### Outward shift of the neighbours and defect formation energy of magnesium vacancies

This page collects outward shift of the neighbours and defect formation energy for 12 magnesium vacancies. All values come from PBE calculations in VASP.

```
crystal      crystal structure                                                               defect  mean outward shift of neighbours (Å)  defect formation energy (eV)
MgSn2Se2S                P-3m1                                         Mg vacancy, cell of 23 atoms                                 0.174                          2.18
MgCl2                 P4_2/mnm  Mg vacancy, −1% biaxial strain in the (001) plane, cell of 23 atoms                                 0.065                          7.64
Mg5CdO6                   C2/m                           Mg vacancy (site 2 of 3), cell of 35 atoms                                 0.168                          7.53
SrMg2N2                  P-3m1                                         Mg vacancy, cell of 29 atoms                                 0.215                          3.80
MgAl2                     Cmcm                                         Mg vacancy, cell of 35 atoms                                -0.064                          0.70
MgZnSe2                   P3m1                           Mg vacancy (site 2 of 3), cell of 35 atoms                                -0.132                          4.84
Mg4SiSnO8                F-43m                                         Mg vacancy, cell of 27 atoms                                 0.119                          8.34
Mg2Cd4Se3S3              P-3m1                                         Mg vacancy, cell of 35 atoms                                 0.160                          3.91
MgCu2O4                 I4_1/a                                         Mg vacancy, cell of 27 atoms                                 0.149                          8.44
MgAu2SiO4                P-3m1                                         Mg vacancy, cell of 31 atoms                                 0.024                          7.59
MgTi2MnO6                   R3                                         Mg vacancy, cell of 39 atoms                                 0.173                          4.46
MgZn2O3                 Cmc2_1                                         Mg vacancy, cell of 23 atoms                                 0.223                          7.94
```

The Mg vacancy in MgCu2O4 shows the highest defect formation energy in the table, at 8.44 eV, while the Mg vacancy in MgAl2 has the lowest, at 0.70 eV. In this table, outward shift of the neighbours and defect formation energy show no clear relation. On average, the defect formation energy comes to 7.38 eV for the 6 crystals that contain oxygen and to 3.84 eV for the rest. Defect energies on this page are for neutral defects, with atoms exchanged with the pure elements.